Calculations with HSE06@PBE in GPAW 26.7.0 supply the minimum direct gaps of 11 crystals of space group R32, and the table collects the results. Before these calculations, the crystal structures had been relaxed with a different method, namely PBEsol. Mean atomic mass is included for comparison, but it comes from the formula and not from the calculations.

```
crystal     minimum direct gap (eV)  mean atomic mass (u)
LiBe2BO3F2                    8.075                 13.53
KBe2BO3F2                     8.034                 17.10
MgSiO3                        7.289                 20.08
LaYAl2O6                      6.728                 37.78
SrHfAl2O6                     5.635                 41.61
BaHfAl2O6                     5.072                 46.58
BaZrAl2O6                     5.038                 37.85
HfAl2PbO6                     4.606                 53.56
KLiTa2O6                      4.377                 50.39
CdSnO3                        2.128                 55.82
KLiBi2O6                      0.901                 56.00
```

The two ends of the table in minimum direct gap are LiBe2BO3F2, with 8.075 eV, and KLiBi2O6, with 0.901 eV, the former having the largest minimum direct gap and the latter the smallest minimum direct gap. If we order the crystals by minimum direct gap, we see that those with a larger minimum direct gap mostly have a lower mean atomic mass, though not in every case. A counterexample is provided by SrHfAl2O6, whose minimum direct gap of 5.635 eV is larger than the 5.038 eV of BaZrAl2O6, while its mean atomic mass (41.61 u) is nevertheless higher than the 37.85 u of BaZrAl2O6.